## Computed electron affinity, mean nearest-neighbour distance, ionisation energy and minimum direct gap of films with (11-20) faces that contain tellurium

Below are the electron affinity, mean nearest-neighbour distance, ionisation energy and minimum direct gap of 15 films with (11-20) faces that contain tellurium, all calculated with LDA using CP2K.

```
crystal            crystal structure                     film  electron affinity (eV)  mean nearest-neighbour distance (Å)  ionisation energy (eV)  minimum direct gap (eV)
ZnCdTe2(11-20)                  P3m1                    8.8 Å                    3.56                                 2.62                    5.48                     1.92
Zn2TeSe(11-20)                  P3m1                    6.2 Å                    3.61                                 2.42                    5.71                     2.20
HgZnTe2(11-20)                   R3m                    6.7 Å                    3.95                                 2.63                    5.18                     1.23
Hg2TeS(11-20)                    R3m                    4.4 Å                    3.98                                 2.53                    5.35                     1.38
GePbTe2(11-20)                     –   8 Å, Pb at the surface                    4.04                                 2.88                    4.53                     0.54
Cd2HgTe2Se(11-20)               P3m1                    6.7 Å                    4.06                                 2.68                    5.33                     1.28
Ge3Pb2Te5(11-20)                   –  10 Å, Pb at the surface                    4.13                                 2.81                    4.36                     0.28
GeSnTe2(11-20)                     –   8 Å, Sn at the surface                    4.24                                 2.86                    4.47                     0.25
Ge2SnTe2Se(11-20)               P3m1                    8.4 Å                    4.27                                 2.70                    4.82                     0.73
SnPbTeS(11-20)                   R3m                    6.5 Å                    4.28                                 2.69                    4.62                     0.49
GeSnTeS(11-20)                   R3m                    6.2 Å                    4.28                                 2.54                    4.72                     0.53
SnPbTeSe(11-20)                  R3m                    6.6 Å                    4.31                                 2.76                    4.64                     0.54
GeTe(11-20)                        –  10 Å, Ge at the surface                    4.35                                 2.70                    4.97                     0.66
Ge3Sn2Te5(11-20)                   –  10 Å, Sn at the surface                    4.35                                 2.80                    4.62                     0.38
CdGeTe2(11-20)                     –   8 Å, Cd at the surface                    4.55                                 2.75                    5.14                     1.02
```

The largest minimum direct gap in the table belongs to Zn2TeSe(11-20) (2.20 eV), the smallest to GeSnTe2(11-20) (0.25 eV). Where the ionisation energy is higher, the minimum direct gap is mostly larger too. SnPbTeS(11-20) does not follow this: its ionisation energy is higher than that of GePbTe2(11-20) (4.62 eV against 4.53 eV), yet its minimum direct gap is smaller (0.49 eV against 0.54 eV). Crystals that contain zinc (3 of them) average 1.78 eV in minimum direct gap, while the others average 0.67 eV.